## Electron affinity, minimum direct gap and ionisation energy for a set of sheets that contain tellurium

The table below gives the electron affinity, minimum direct gap and ionisation energy of 9 sheets that contain tellurium. All values were calculated with HSE06 in VASP 6.6.1. The calculations used structures that had first been relaxed with r2SCAN+rVV10.

```json
[
  {"crystal": "Ge2TeSe", "form": "single layer", "electron affinity (eV)": 3.21, "minimum direct gap (eV)": 1.27, "ionisation energy (eV)": 4.471},
  {"crystal": "Ge4TeSe3", "form": "2 layers", "electron affinity (eV)": 3.38, "minimum direct gap (eV)": 1.51, "ionisation energy (eV)": 4.874},
  {"crystal": "WTe2", "form": "2 layers", "electron affinity (eV)": 3.56, "minimum direct gap (eV)": 1.41, "ionisation energy (eV)": 4.966},
  {"crystal": "SnBiSbTe4", "form": "2 layers", "electron affinity (eV)": 4.33, "minimum direct gap (eV)": 0.73, "ionisation energy (eV)": 5.054},
  {"crystal": "SnSb2Te4", "form": "single layer", "electron affinity (eV)": 4.20, "minimum direct gap (eV)": 0.96, "ionisation energy (eV)": 5.056},
  {"crystal": "GeBi2Te4", "form": "2 layers", "electron affinity (eV)": 4.14, "minimum direct gap (eV)": 1.10, "ionisation energy (eV)": 5.241},
  {"crystal": "Bi4Sb2Te8S", "form": "2 layers", "electron affinity (eV)": 4.43, "minimum direct gap (eV)": 0.89, "ionisation energy (eV)": 5.300},
  {"crystal": "PbSb2Te4", "form": "single layer", "electron affinity (eV)": 4.23, "minimum direct gap (eV)": 1.32, "ionisation energy (eV)": 5.357},
  {"crystal": "PbBi2Te4", "form": "2 layers", "electron affinity (eV)": 4.30, "minimum direct gap (eV)": 1.08, "ionisation energy (eV)": 5.376}
]
```

Of the crystals in the table, Ge4TeSe3 has the largest minimum direct gap (1.51 eV) and SnBiSbTe4 the smallest (0.73 eV). In most cases, the crystals with a larger minimum direct gap are those with a smaller electron affinity.

One exception is WTe2. Its minimum direct gap is larger than that of Ge2TeSe (1.41 eV against 1.27 eV), and still its electron affinity, at 3.56 eV, is larger than that of Ge2TeSe, at 3.21 eV. The mean minimum direct gap is 0.95 eV for the 4 crystals that contain bismuth and 1.29 eV for all others.